## Calculated density of states near the Fermi level, density and mean nearest-neighbour distance of crystals of space group P-6m2

Calculations with PBE in VASP were made for 9 crystals of space group P-6m2, and the density of states near the Fermi level, density and mean nearest-neighbour distance obtained from them are listed below. The mean atomic mass was derived from the formula of each crystal rather than from the calculations.

| crystal | DOS within 0.2 eV of the Fermi level (states/eV per atom) | mean atomic mass (u) | density (g/cm³) | mean nearest-neighbour distance (Å) |
|---|---|---|---|---|
| Mg6GaSb | 0.4 | 42 | 3.2 | 3.084 |
| TiAl2Ag | 0.5 | 52 | 5.2 | 2.811 |
| Sc4GaIn | 1.3 | 61 | 4.6 | 2.924 |
| Zr4AlCdC2 | 0.6 | 66 | 6.1 | 2.507 |
| GaNi3Bi | 0.6 | 91 | 9.6 | 2.440 |
| LaZnGa | 0.9 | 91 | 6.4 | 2.846 |
| Ni3SnBi | 0.6 | 101 | 10.0 | 2.526 |
| GaAg2Sn | 0.4 | 101 | 8.2 | 2.853 |
| Ta4AlInC2 | 0.4 | 111 | 12.2 | 2.377 |

The density and the mean nearest-neighbour distance largely ran against each other: a higher density usually came with a smaller mean nearest-neighbour distance. This did not hold for GaAg2Sn and TiAl2Ag. The density of GaAg2Sn was higher (8.2 g/cm³ against 5.2 g/cm³), while its mean nearest-neighbour distance was larger (2.853 Å against 2.811 Å).

As a rule, PBE yields slightly too large volumes and hence slightly too low densities.